### The defect formation energy, maximum shift of a host atom and outward shift of the neighbours of fluorine vacancies in crystals that contain fluorine

For 10 fluorine vacancies in crystals that contain fluorine we tabulate the defect formation energy, maximum shift of a host atom and outward shift of the neighbours. These are computed results, obtained with SevenNet-0 using SevenNet.

```
crystal    crystal structure                                                                defect  defect formation energy (eV)  max. shift of a host atom (Å)  mean outward shift of neighbours (Å)
BaCuF4                Cmc2_1                             F vacancy (site 1 of 4), cell of 23 atoms                           2.6                          0.459                                 -0.10
AlF3                    Cmcm                             F vacancy (site 1 of 4), cell of 23 atoms                           6.0                          0.346                                  0.12
MgZn3F8                 Immm                             F vacancy (site 2 of 3), cell of 35 atoms                           4.2                          0.211                                  0.16
BaAlGeF               P4/nmm                                           F vacancy, cell of 31 atoms                           5.3                          0.181                                  0.17
CaF2                fluorite                                           F vacancy, cell of 47 atoms                           6.1                          0.183                                  0.18
Mg3CdF8                 P2/m                             F vacancy (site 4 of 4), cell of 23 atoms                           4.8                          0.248                                  0.19
MgF2                  rutile  F vacancy, +1.5% biaxial strain in the (001) plane, cell of 23 atoms                           5.2                          0.272                                  0.20
Na2CuF4               P2_1/c                             F vacancy (3-fold site), cell of 27 atoms                           2.9                          0.447                                  0.21
CdF2                       –                                    F vacancy, sheet, cell of 35 atoms                           3.8                          0.419                                  0.33
Na4CuPdF8                P-1                             F vacancy (site 3 of 4), cell of 27 atoms                           2.5                          0.971                                  0.70
```

There is a tendency, rather than a strict rule, for a higher defect formation energy to accompany a smaller maximum shift of a host atom. Compare the F vacancy in AlF3 with the F vacancy in MgZn3F8. The defect formation energy is 6.0 eV for the F vacancy in AlF3 and 4.2 eV for the F vacancy in MgZn3F8, so the F vacancy in AlF3 has the higher defect formation energy, but its maximum shift of a host atom is larger: 0.346 Å against 0.211 Å. The largest maximum shift of a host atom in the table belongs to the F vacancy in Na4CuPdF8, at 0.971 Å, and the smallest to the F vacancy in BaAlGeF, at 0.181 Å.